For 8 crystals that contain rubidium, the minimum direct gap, density and volume per atom were calculated with PBE using VASP, and the results are given in the following table. The column of mean atomic mass followed from the formula alone and was not part of the calculated results.

\begin{tabular}{lrrrrr}
\hline
crystal & structure & minimum direct gap (eV) & density (g/cm³) & mean atomic mass (u) & volume per atom (Å³) \\
\hline
RbScHf2O6 & Amm2 & 3.63 & 6.831 & 58.34 & 14.181 \\
Rb2WO4 & spinel & 4.53 & 4.806 & 59.82 & 20.672 \\
Rb2NiTe2 & Immm & 0.62 & 4.612 & 96.97 & 34.916 \\
Cs2RbF3 & I4/mmm & 5.37 & 4.172 & 68.05 & 27.082 \\
CsRbPtBr3Cl3 & R3m & 1.71 & 4.143 & 84.39 & 33.826 \\
Cs3Rb3Br2O2 & Fmmm & 0.26 & 3.721 & 84.69 & 37.790 \\
Rb2ZrCl6 & Fm-3m & 3.64 & 2.770 & 52.76 & 31.625 \\
RbK3SeS4 & R3m & 1.35 & 2.326 & 45.55 & 32.521 \\
\hline
\end{tabular}

On the whole, where the volume per atom was larger, the minimum direct gap was smaller. This tendency did not hold for Cs2RbF3 and RbScHf2O6. Although Cs2RbF3 had the larger volume per atom (27.082 Å³ against 14.181 Å³), its minimum direct gap of 5.37 eV was larger than the 3.63 eV of RbScHf2O6. The largest volume per atom in the table was that of Cs3Rb3Br2O2 (37.790 Å³), and the smallest was that of RbScHf2O6 (14.181 Å³). A mean volume per atom of 24.214 Å³ was found for the 3 crystals that contain oxygen, against 31.994 Å³ for the rest.